Below are 6 crystals that contain lithium. Their refractive index, birefringence, isotopically pure lattice thermal conductivity at 300 K and maximum zone-centre phonon frequency without LO shift were calculated with PBEsol. The program was VASP.

```
crystal	long-wavelength refractive index	birefringence, extraordinary less ordinary index	lattice thermal conductivity at 300 K, single isotopes (W/(m K))	max. phonon at Γ, no LO shift (cm⁻¹)
LiAlO2 (P4_12_12)	1.7	-0.0204	17.2	830
Li8SnO6 (R-3)	1.8	0.0236	5.0	633
Li8PtO6 (R-3)	2.0	0.0471	4.5	659
LiZnPS4 (I-4)	2.2	0.0169	3.9	543
Li2MoO4 (spinel)	1.9	0.0000	2.0	891
KLiMgTe2 (I-4m2)	2.3	-0.0418	0.9	324
```

No crystal in the table has a refractive index above that of KLiMgTe2, which is 2.3. No crystal has one below that of LiAlO2, which is 1.7. Compare the isotopically pure lattice thermal conductivity at 300 K with the refractive index. Where the isotopically pure lattice thermal conductivity at 300 K is higher, the refractive index tends to be lower. Compare Li8PtO6 with Li2MoO4. Li8PtO6 has an isotopically pure lattice thermal conductivity at 300 K of 4.5 W/(m K), Li2MoO4 one of 2.0 W/(m K). Still, Li8PtO6 has a higher refractive index, with 2.0 against 1.9.